In this section we look at 9 films that contain oxygen, whose electron affinity, ionisation energy and minimum direct gap were calculated with HSE06 in the unnamed plane-wave code and are given in the table below. The starting point for these calculations was a set of structures already relaxed with PBEsol.

```
crystal          crystal structure    film  electron affinity (eV)  ionisation energy (eV)  minimum direct gap (eV)
Sc2O3(0001)                  P-3m1  11.1 Å                    2.40                   8.047                     5.69
Sr2ZrHfO6(100)                I4/m   8.6 Å                    1.77                   6.841                     5.08
MgTaNbO6(100)              P-42_1m   9.5 Å                    4.76                   9.148                     4.39
NbAlO4(100)                   P2_1   9.7 Å                    4.61                   8.605                     4.01
TiO2(110)                 I4_1/amd   9.3 Å                    3.91                   7.707                     3.82
MgZnO2(010)                   C2/m   6.0 Å                    3.16                   5.730                     2.57
CoAgO2(11-20)             P6_3/mmc   7.1 Å                    3.89                   5.693                     1.86
ScIn2Cu3O6(010)               C2/m   4.9 Å                    3.27                   4.980                     1.77
Ca4As2O(100)                I4/mmm   4.5 Å                    1.95                   3.408                     1.46
```

The minimum direct gap is largest for Sc2O3(0001), where it reaches 5.69 eV, and smallest for Ca4As2O(100), where it comes to 1.46 eV. We can see a general tendency here: where the minimum direct gap is larger, the ionisation energy is mostly higher as well. Looking closely, Sc2O3(0001) and MgTaNbO6(100) do not fit the pattern. The minimum direct gap is 5.69 eV for Sc2O3(0001) and 4.39 eV for MgTaNbO6(100), while the ionisation energy is 8.047 eV for Sc2O3(0001) and 9.148 eV for MgTaNbO6(100), so the ionisation energy of Sc2O3(0001) is lower.